## Crystals of space group Pnma: lattice parameter b, maximum zone-centre phonon frequency without LO shift and Poisson's ratio

Listed below are the lattice parameter b, maximum zone-centre phonon frequency without LO shift and Poisson's ratio of 6 crystals of space group Pnma, as calculated with rVV10 in the unnamed plane-wave code.

| crystal | b (Å) | max. phonon at Γ, no LO shift (cm⁻¹) | Poisson's ratio |
|---|---|---|---|
| SnTe | 4.5584 | 132 | 0.30 |
| Sc2Se3 | 3.8132 | 258 | 0.29 |
| GeSe | 3.9452 | 209 | 0.28 |
| SnSe | 4.2558 | 173 | 0.28 |
| SnS | 4.0670 | 267 | 0.26 |
| GeS | 3.7273 | 308 | 0.24 |

A higher maximum zone-centre phonon frequency without LO shift usually comes with a lower Poisson's ratio in this table, with some exceptions. One exception is Sc2Se3: its maximum zone-centre phonon frequency without LO shift is higher than that of SnSe (258 cm⁻¹ against 173 cm⁻¹), yet its Poisson's ratio is higher, at 0.29 against 0.28. A single element is replaced by the next heavier one from the same group in this series, and the Poisson's ratio grows each time: SnS 0.26, SnSe 0.28, SnTe 0.30.